We calculated the maximum shift of a host atom, outward shift of the neighbours, density of states near the Fermi level and defect formation energy of 10 tellurium vacancies with PBE+D3(BJ), using the unnamed code. The results are collected in the table.

| crystal | crystal structure | defect | max. shift of a host atom (Å) | mean outward shift of neighbours (Å) | DOS within 0.4 eV of the Fermi level (states/eV per atom) | defect formation energy (eV) |
|---|---|---|---|---|---|---|
| WMoTe4 | P2_1/m | Te vacancy (site 4 of 4), cell of 23 atoms | 0.1 | 0.1 | 0.353 | 2.34 |
| HfTeS | P3m1 | Te vacancy (site 1 of 4), cell of 35 atoms | 0.2 | 0.2 | 0.306 | 2.88 |
| VGaTe4 | P2/m | Te vacancy (next to 2 Ga and 1 V), cell of 23 atoms | 0.2 | 0.1 | 0.557 | 1.11 |
| W2Mo2Te7Se | Pm | Te vacancy (site 6 of 7), cell of 23 atoms | 0.1 | 0.1 | 0.350 | 2.39 |
| PtSnTe4 | P2/m | Te vacancy (next to 2 Pt and 1 Sn), cell of 23 atoms | 0.6 | -0.1 | 0.420 | 1.44 |
| HfTe2 | CdI2 type | Te vacancy, cell of 26 atoms | 0.3 | 0.3 | 0.371 | 1.84 |
| Zr2TeS3 | P3m1 | Te vacancy, cell of 23 atoms | 0.6 | 0.2 | 0.493 | 1.33 |
| ZrHf2Te3Se3 | P3m1 | Te vacancy (site 3 of 3), cell of 35 atoms | 0.0 | 0.0 | 0.327 | 3.23 |
| BaZrTe6 | Amm2 | Te vacancy (site 1 of 6), cell of 31 atoms | 0.3 | -0.1 | 0.386 | 0.29 |
| ZrTi2SnTe8 | P2/m | Te vacancy (next to 2 Ti and 1 Zr), cell of 23 atoms | 0.4 | 0.4 | 0.453 | 1.90 |

The defect formation energy was highest for the Te vacancy in ZrHf2Te3Se3 (3.23 eV) and lowest for the Te vacancy in BaZrTe6 (0.29 eV). On the whole, the density of states near the Fermi level tended to be lower where the defect formation energy was higher. The trend did not hold for the Te vacancy in Zr2TeS3 and the Te vacancy in BaZrTe6: the Te vacancy in Zr2TeS3 had the higher defect formation energy (1.33 eV, against 0.29 eV for the Te vacancy in BaZrTe6), but its density of states near the Fermi level, 0.493 states/eV per atom, was higher than that of the Te vacancy in BaZrTe6, 0.386 states/eV per atom. The 3 crystals that contain hafnium had a mean defect formation energy of 2.65 eV, the others one of 1.54 eV. Defect energies are for neutral defects, with atoms exchanged with the pure elements.